### Crystals of space group P6_3/mmc and their volume per atom and formation energy

This table covers 9 crystals of space group P6_3/mmc. Their volume per atom and formation energy were calculated with MACE-MPA-0 using MACE. Unlike the other columns, the mean atomic mass requires no calculation beyond the formula.

| crystal | volume per atom (Å³) | formation energy (eV/atom) | mean atomic mass (u) |
|---|---|---|---|
| Mn3Ir | 11.79 | -0.21 | 89 |
| LiCuH2 | 7.59 | -0.05 | 18 |
| Hf2InC | 17.72 | -0.75 | 121 |
| Nb2SnC | 16.07 | -0.48 | 79 |
| KTaO2 | 12.93 | -2.03 | 63 |
| LaAuO2 | 19.59 | -2.35 | 92 |
| HfP | 17.88 | -1.27 | 105 |
| Nb2AlC | 14.79 | -0.57 | 56 |
| AuSn | 28.54 | -0.07 | 158 |

- In most cases, a crystal whose volume per atom is larger also has a higher mean atomic mass.
- Compared with Hf2InC, LaAuO2 has a larger volume per atom, 19.59 Å³ against 17.72 Å³. Even so, its mean atomic mass of 92 u is lower than that of Hf2InC, 121 u.
- AuSn shows the largest volume per atom in the table (28.54 Å³), while LiCuH2 shows the smallest (7.59 Å³).